Calculated here with PET-OMAD-S in UPET 0.3.1: formation energy, minimum optical phonon frequency and maximum zone-centre phonon frequency without LO shift of 12 crystals of space group I-4m2, one row per crystal. For reference, the mean atomic mass is read off the formula rather than calculated.

```
crystal,formation energy (eV/atom),min. optical phonon at Γ (cm⁻¹),mean atomic mass (u),"max. phonon at Γ, no LO shift (cm⁻¹)"
SiGe4Sn,0.04,53.9,72.9,365
InGeBiTe4,-0.08,-84.6,129.5,125
Ga5BiSb4,-0.09,34.7,104.5,215
In2SnTe4,-0.18,-41.7,122.7,157
GaGeBiSe4,-0.21,-100.2,95.3,171
GaGeSbS4,-0.27,-91.5,56.1,243
Ga5AsP4,-0.38,65.6,54.7,369
BaSrSi4,-0.40,109.5,56.2,431
Mg2HgTe2Se,-0.70,22.5,97.2,271
Al3PN2,-0.96,179.4,23.3,635
Mg4AsNCl2,-1.00,-176.8,32.1,630
Sc2SeS2,-1.65,29.0,46.6,379
```

- Range of formation energy: from −1.65 eV/atom for Sc2SeS2 up to 0.04 eV/atom for SiGe4Sn.
- There is a general tendency for a higher formation energy to come with a higher mean atomic mass.
- Not every pair follows the tendency. The formation energy of SiGe4Sn is higher than that of In2SnTe4 (0.04 eV/atom versus −0.18 eV/atom), while its mean atomic mass of 72.9 u is lower than the 122.7 u of In2SnTe4.
- Also off the trend are GaGeSbS4 and Mg2HgTe2Se. The formation energy of GaGeSbS4 is higher (−0.27 eV/atom against −0.70 eV/atom), while its mean atomic mass is lower than that of Mg2HgTe2Se (56.1 u against 97.2 u).
- Those that contain germanium, 4 in number, average a formation energy of −0.13 eV/atom. For the other crystals the mean is −0.67 eV/atom.

In this table, a minus sign on a phonon frequency means that the frequency is imaginary, and with such a mode the structure cannot be stable in its present form.